# Results for films that contain copper: mean nearest-neighbour distance and surface energy

Here we collect mean nearest-neighbour distance and surface energy of 8 films that contain copper, each value calculated with PET-OMat-S using UPET 0.3.1.

<table>
<tr><th>crystal</th><th>crystal structure</th><th>film</th><th>mean nearest-neighbour distance (Å)</th><th>surface energy (J/m²)</th></tr>
<tr><td>NiCu(11-20)</td><td>R-3m</td><td>6.2 Å</td><td>2.418</td><td>2.1</td></tr>
<tr><td>CoCu(11-20)</td><td>WC type</td><td>7.5 Å</td><td>2.385</td><td>2.0</td></tr>
<tr><td>AlCo2Cu2(001)</td><td>I4/mmm</td><td>7.3 Å</td><td>2.460</td><td>1.6</td></tr>
<tr><td>Al3Cu3Ru4(100)</td><td>C2/m</td><td>21.8 Å</td><td>2.528</td><td>1.4</td></tr>
<tr><td>CoCu2Ag(11-20)</td><td>P3m1</td><td>3.9 Å</td><td>2.458</td><td>1.4</td></tr>
<tr><td>CuAg(11-20)</td><td>P3m1</td><td>8.2 Å</td><td>2.548</td><td>1.0</td></tr>
<tr><td>Cu2Sb(001)</td><td>P4/nmm</td><td>6.2 Å</td><td>2.618</td><td>0.6</td></tr>
<tr><td>CoCuSn4(101)</td><td>P4/mmm</td><td>14.4 Å</td><td>2.688</td><td>0.5</td></tr>
</table>

The surface energy and the mean nearest-neighbour distance tend to move in opposite directions: a higher surface energy usually comes with a smaller mean nearest-neighbour distance. Compare NiCu(11-20) with CoCu(11-20): the surface energy of NiCu(11-20) is higher (2.1 J/m² against 2.0 J/m²), and still its mean nearest-neighbour distance is larger, at 2.418 Å against 2.385 Å. For the mean nearest-neighbour distance, CoCuSn4(101) leads the table with 2.688 Å, and CoCu(11-20) comes last with 2.385 Å.